Crystals that contain fluorine: minimum direct gaps

For this part of the report we calculated the minimum direct gaps of 9 crystals that contain fluorine using TPSS in VASP 6.6.1, and the results are collected in the table. We did not relax the structures in this step. They had already been relaxed with PBE. Only the mean atomic mass is not a calculated result here. It follows from the formula alone.

| crystal | mean atomic mass (u) | minimum direct gap (eV) |
|---|---|---|
| InTlBi2F8 (Cm) | 74.1 | 3.712 |
| PbF2 (fluorite) | 81.7 | 4.687 |
| CsCdIF2 (Pmmm) | 82.0 | 2.525 |
| MgF2 (rutile) | 20.8 | 7.170 |
| Na2LiAg2F5 (Imm2) | 36.4 | 1.443 |
| KF (rock salt) | 29.0 | 6.516 |
| CsPbIF2 (Pmmm) | 101.0 | 3.323 |
| CsP4F13 (I-4) | 28.0 | 5.048 |
| CdPbF4 (P4/mmm) | 65.9 | 3.780 |

When we compare the minimum direct gap with the mean atomic mass, we see that a larger minimum direct gap usually comes with a lower mean atomic mass. PbF2 and Na2LiAg2F5 depart from this pattern. The minimum direct gap is larger for PbF2 (4.687 eV) than for Na2LiAg2F5 (1.443 eV), yet the mean atomic mass of PbF2, at 81.7 u, is higher than the 36.4 u found for Na2LiAg2F5. The largest minimum direct gap we found belongs to MgF2, at 7.170 eV. The smallest belongs to Na2LiAg2F5, at 1.443 eV.